Below are the lattice parameter a, Young's modulus and Poisson's ratio of 8 crystals of space group Pmn2_1 that contain silicon, obtained from PET-OMAD-S calculations in UPET.

```
crystal   a (Å)  Young's modulus (GPa)  Poisson's ratio
Pd2SiGe    3.45                  144.3            0.338
PdPtSi2    3.55                  170.8            0.334
PtIrSi2    3.55                  228.1            0.317
ZrTiSi2    3.69                  229.2            0.230
SiGe7      3.97                  107.8            0.243
TiPdSi2    3.98                  135.5            0.356
Si2Ge3Sn   4.05                   90.4            0.269
Si2Ge3Pb   4.09                   79.5            0.278
```

The smallest lattice parameter a, 3.45 Å, belongs to Pd2SiGe, and the largest, 4.09 Å, to Si2Ge3Pb. The lattice parameter a broadly decreases as the Young's modulus increases across the table. ZrTiSi2 is an exception: its Young's modulus is higher than that of Pd2SiGe (229.2 GPa against 144.3 GPa), yet its lattice parameter a is larger (3.69 Å against 3.45 Å).